# Maximum gap near the Fermi level and distance to the site's neighbours of point defects in crystals that contain carbon

For this exercise I calculated the maximum gap near the Fermi level and distance to the site's neighbours of 7 point defects in crystals that contain carbon with GFN1-xTB, running tblite, and collected the results in the table below.

| crystal | crystal structure | defect | max. gap near the Fermi level (eV) | mean distance to neighbours (Å) |
|---|---|---|---|---|
| SiGe5C6 | P31m | 6.67% Al | 0.875 | 2.064 |
| C | R-3m | 6.25% P, +0.5% biaxial strain in the (111) plane | 1.018 | 1.706 |
| Si4SnC5 | P3m1 | As-doped, cell of 40 atoms | 1.202 | 2.282 |
| Si7SnC8 | R3m | 4.76% Ga | 1.558 | 2.063 |
| Si6SnC7 | R3m | 5.56% Ga | 1.870 | 2.062 |
| SiC | I-4m2 | 6.25% B, +1% biaxial strain in the (001) plane | 1.891 | 1.763 |
| Si4GeC5 | P3m1 | Ga-doped, cell of 40 atoms | 2.102 | 2.080 |

The largest distance to the site's neighbours in the table belongs to As-doped Si4SnC5 (2.282 Å), the smallest to C with 6.25% P (1.706 Å). Sorting the table by distance to the site's neighbours does not bring the maximum gap near the Fermi level values into any recognizable order.

If I take only the 3 crystals that contain tin, the mean distance to the site's neighbours is 2.136 Å. Without them it is 1.903 Å. Compare SiGe5C6 with 6.67% Al and Ga-doped Si4GeC5: almost equal in distance to the site's neighbours, at 2.064 Å and 2.080 Å, yet far apart in maximum gap near the Fermi level, at 0.875 eV and 2.102 eV.